A table of crystals of two elements with their maximum zone-centre phonon frequency without LO shift, density and degree of spin polarisation near the Fermi level

The table lists 17 crystals of two elements with their maximum zone-centre phonon frequency without LO shift, density and degree of spin polarisation near the Fermi level, calculated with r2SCAN in VASP 6.6.1.

| crystal | structure | max. phonon at Γ, no LO shift (cm⁻¹) | density (g/cm³) | degree of spin polarisation (%) |
|---|---|---|---|---|
| GdCd | CsCl type | 111.2 | 8.4 | 2.60 |
| TiCu | CsCl type | 209.3 | 6.4 | 11.45 |
| CoMo | CsCl type | 229.2 | 9.5 | 17.16 |
| GdS | rock salt | 272.1 | 7.2 | 22.84 |
| CoGe | CsCl type | 175.0 | 9.0 | 30.80 |
| CoAg | WC type | 212.8 | 9.6 | 45.60 |
| Co2Ag | CdI2 type | 260.5 | 9.6 | 56.42 |
| MnRu | CsCl type | 237.2 | 9.6 | 61.07 |
| NiAg | WC type | 232.9 | 9.9 | 62.07 |
| BeCo | CsCl type | 547.7 | 6.6 | 63.53 |
| GaFe3 | Fm-3m | 288.0 | 8.1 | 65.37 |
| TiCo | CsCl type | 244.1 | 6.6 | 65.82 |
| FeAu3 | Cu3Au type | 158.4 | 16.2 | 75.02 |
| CeB6 | Pm-3m | 1302.0 | 4.9 | 77.21 |
| Ni3Pd | Cu3Au type | 273.5 | 10.0 | 77.79 |
| TmHg | CsCl type | 85.9 | 12.2 | 87.90 |
| ErSb | rock salt | 141.0 | 8.0 | 94.08 |

The density does not follow the degree of spin polarisation near the Fermi level in any clear way here.